# Comparing volume per atom, band gap and density across crystals that contain selenium

For 14 crystals that contain selenium, we worked out the volume per atom, band gap and density. The method was PBE+D3(BJ), and the program was CP2K. The table shows the values.

| crystal | structure | volume per atom (Å³) | band gap (eV) | density (g/cm³) |
|---|---|---|---|---|
| Mg6SeSO4 | P-3m1 | 12.504 | 0.0 | 3.6 |
| InAgSe2 | I-42d | 27.851 | 0.0 | 5.7 |
| AgSe | zinc blende | 25.633 | 0.0 | 6.1 |
| Hg6SeS5 | P-4m2 | 26.745 | 0.0 | 7.5 |
| ZnSe3N | C2/m | 19.706 | 0.0 | 5.3 |
| CdHgTeSe | R3m | 32.301 | 0.0 | 6.7 |
| GeSn2Se6 | C2/m | 24.513 | 0.0 | 5.9 |
| GeSeS | P3m1 | 20.845 | 0.0 | 4.9 |
| Mg3TeSe2 | P-3m1 | 22.320 | 0.2 | 4.4 |
| CaCu2SnSe4 | I-42m | 25.578 | 0.3 | 4.9 |
| Bi4Sb4TeSe5S6 | Pm | 26.370 | 0.3 | 6.4 |
| GaInSe2 | P-6m2 | 27.004 | 0.4 | 5.3 |
| Sn2SeS3 | P3m1 | 23.246 | 0.8 | 4.9 |
| Mg3SeS2 | I-4m2 | 24.003 | 2.8 | 2.5 |

There is a trend in the table. Crystals with a higher density tend to have a larger volume per atom. An exception is ZnSe3N. Its density is higher than that of Mg3SeS2, at 5.3 g/cm³ against 2.5 g/cm³. Its volume per atom is smaller, though, at 19.706 Å³ against 24.003 Å³. One more exception is AgSe compared with GaInSe2. Its density is higher, 6.1 g/cm³ against 5.3 g/cm³. Its volume per atom is smaller, 25.633 Å³ against 27.004 Å³. Density is the mean atomic mass divided by the volume per atom. With mass in u and volume in Å³, we multiply by 1.6605 to get g/cm³.

PBE+D3(BJ) usually gives band gaps that are smaller than measured values.